Below are 11 crystals of space group P-3m1. Their density and mean nearest-neighbour distance come from PBE+D3(BJ) calculations carried out in VASP. The formula alone fixes the mean atomic mass, so this column is not a calculated result.

\begin{tabular}{lrrr}
\hline
crystal & density (g/cm³) & mean atomic mass (u) & mean nearest-neighbour distance (Å) \\
\hline
MgB2Cl8 & 2.0 & 29.96 & 1.91 \\
Ti2SeS3 & 4.0 & 45.15 & 2.43 \\
VSnSe2S2 & 5.2 & 65.29 & 2.55 \\
ZrTi4Se10 & 5.6 & 71.49 & 2.57 \\
SiSnSe4 & 5.5 & 77.11 & 2.60 \\
Pt3SnS8 & 7.1 & 80.04 & 2.41 \\
SiSn3Se8 & 5.8 & 84.67 & 2.67 \\
GaCuTeSe & 5.7 & 84.96 & 2.44 \\
MoTeS & 6.9 & 85.20 & 2.52 \\
Lu2SeS2 & 5.4 & 98.61 & 2.55 \\
Pt2TeSe3 & 10.1 & 125.78 & 2.57 \\
\hline
\end{tabular}

The mean atomic mass and the density tend to rise together: a higher mean atomic mass usually means a higher density. The tendency does not hold for Lu2SeS2 and Pt3SnS8. Although Lu2SeS2 has the higher mean atomic mass, 98.61 u compared with 80.04 u, its density of 5.4 g/cm³ is lower than the 7.1 g/cm³ of Pt3SnS8. More room per atom makes Lu2SeS2 less dense than Pt3SnS8. The volume per atom is 30.08 Å³ for Lu2SeS2 and 18.65 Å³ for Pt3SnS8, and this more than offsets the higher mean atomic mass of Lu2SeS2. A mean density of 7.6 g/cm³ holds for the 3 crystals that contain tellurium, against 5.1 g/cm³ for the rest. Of all entries, Pt2TeSe3 has the highest density (10.1 g/cm³) and MgB2Cl8 has the lowest (2.0 g/cm³).